**Calculated volume per atom, density of states near the Fermi level and Fermi velocity of elemental crystals**

For 8 elemental crystals, the volume per atom, density of states near the Fermi level and Fermi velocity were computed with r2SCAN+D3(BJ) using VASP 6.6.1, and the results are collected in the following table.

```
crystal  structure  volume per atom (Å³)  DOS within 0.2 eV of the Fermi level (states/eV per atom)  mean Fermi velocity (×10⁵ m/s)
La             hcp                  36.6                                                       1.81                            3.69
La             fcc                  35.4                                                       1.74                            4.46
Ca             fcc                  42.4                                                       1.18                            4.62
Br            Immm                  29.6                                                       0.54                            8.57
I           I4/mmm                  38.5                                                       0.48                           12.86
Ag            R-3m                  16.9                                                       0.27                           13.79
In           Pm-3m                  27.6                                                       0.51                           14.28
Zn             hcp                  14.1                                                       0.17                           15.14
```

The volumes per atom range from 14.1 Å³ for Zn to 42.4 Å³ for Ca. When the crystals are compared in pairs, the one with the higher Fermi velocity usually has the smaller volume per atom. Compare Ca and La (hcp): the Fermi velocity is higher for Ca (4.62 ×10⁵ m/s against 3.69 ×10⁵ m/s), whereas the volume per atom of Ca is larger (42.4 Å³ against 36.6 Å³). This does not follow the tendency.